Crystals of space group Pm-3n, computed lattice parameter a and formation energy

The table holds calculated lattice parameter a and formation energy of 8 crystals of space group Pm-3n. Method: MACE-MPA-0. Program: MACE. The mean atomic mass follows directly from the formula. It was not calculated.

| crystal | a (Å) | formation energy (eV/atom) | mean atomic mass (u) |
|---|---|---|---|
| Re3Ge | 4.90 | 0.44 | 157.81 |
| AlMo3 | 4.97 | −0.24 | 78.71 |
| Nb3Au | 5.22 | −0.10 | 118.92 |
| Hf3Pt | 5.40 | −0.52 | 182.64 |
| Cr3Si | 4.50 | −0.33 | 46.02 |
| MnW3 | 4.91 | 0.10 | 151.61 |
| TcW3 | 4.98 | 0.07 | 162.13 |
| Ta3Sn | 5.30 | −0.07 | 165.39 |

The lattice parameter a is largest for Hf3Pt (5.40 Å) and smallest for Cr3Si (4.50 Å). Sorted by lattice parameter a, the crystals show a mostly rising mean atomic mass. A crystal with a larger lattice parameter a usually has a higher mean atomic mass. AlMo3 and Re3Ge break the trend. The lattice parameter a is larger for AlMo3 (4.97 Å) than for Re3Ge (4.90 Å). The mean atomic mass is lower for AlMo3 (78.71 u) than for Re3Ge (157.81 u).